For 18 sheets that contain antimony, VASP calculations at the rev-vdW-DF2 level give the layer spacing, energy above the bulk and mean nearest-neighbour distance shown below.

| crystal | form | layer spacing (Å) | energy above the bulk (J/m²) | mean nearest-neighbour distance (Å) |
|---|---|---|---|---|
| In2SbCl | 3 layers | 6.16 | -0.38 | 2.879 |
| Ge2BiSbS5 | 2 layers | 15.55 | 0.30 | 2.708 |
| BiSb3Te3S3 | 2 layers | 9.83 | 0.33 | 2.847 |
| BiSb3Te2Se4 | 2 layers | 9.79 | 0.34 | 2.873 |
| BiSb3Se6 | 2 layers | 9.57 | 0.34 | 2.839 |
| SnBiSbSe4 | 2 layers | 13.07 | 0.35 | 2.906 |
| GaSb3Te2SeS3 | 2 layers | 9.33 | 0.36 | 2.674 |
| PbSb2Te4 | 2 layers | 13.97 | 0.37 | 3.102 |
| InSnSbTe4 | 2 layers | 13.64 | 0.39 | 3.042 |
| InGeSbTe4 | 2 layers | 13.47 | 0.39 | 2.968 |
| Sb4Te2Se3S | 2 layers | 9.74 | 0.40 | 2.875 |
| Sb2TeSe2 | 3 layers | 9.74 | 0.41 | 2.930 |
| BiSbS2I2 | 2 layers | 8.49 | 0.42 | 2.776 |
| Ge2Sb4Te5S3 | 2 layers | 13.85 | 0.43 | 2.786 |
| ScGe2SbS5 | 2 layers | 15.34 | 0.44 | 2.640 |
| Ge2Sb4Te5Se3 | 2 layers | 13.64 | 0.48 | 2.911 |
| Sc2BiSbTe6 | 2 layers | 10.30 | 0.49 | 2.943 |
| ZnGeSb2 | 2 layers | 5.47 | 0.60 | 2.780 |

Sorting by layer spacing leaves the mean nearest-neighbour distance without a clear pattern.